**Computed density of states near the Fermi level and surface energy of some films with (10-11) faces**

Using VASP, the density of states near the Fermi level and surface energy of 11 films with (10-11) faces were calculated with r2SCAN. The results are set out in the table below.

| crystal | crystal structure | film | DOS within 0.2 eV of the Fermi level (states/eV per atom) | surface energy (J/m²) |
|---|---|---|---|---|
| Ru(10-11) | hcp | 10.2 Å | 1.020 | 3.18 |
| Ta2N(10-11) | P-31m | 10.0 Å | 0.567 | 3.01 |
| Ta6V7(10-11) | R-3m | 8.5 Å | 1.145 | 2.86 |
| VB2(10-11) | P6/mmm | 11.7 Å | 0.345 | 2.13 |
| Ti(10-11) | hcp | 15.4 Å | 1.334 | 2.12 |
| HfCu2P2(10-11) | P-3m1 | 8.6 Å | 0.399 | 1.78 |
| Zr3O2(10-11) | R-3c | 11.5 Å | 0.485 | 1.77 |
| AlGa8Ni6(10-11) | R-3 | 11.1 Å | 0.409 | 1.75 |
| Ag(10-11) | P6_3/mmc | 9.0 Å | 0.290 | 0.99 |
| ThCd2(10-11) | P6/mmm | 8.0 Å | 0.809 | 0.98 |
| Ba2Sr7(10-11) | P-3m1 | 10.5 Å | 1.533 | 0.39 |

The highest density of states near the Fermi level in the table belongs to Ba2Sr7(10-11), at 1.533 states/eV per atom, and the lowest to Ag(10-11), at 0.290 states/eV per atom. The surface energy and the density of states near the Fermi level of these crystals do not appear to be related in any clear way.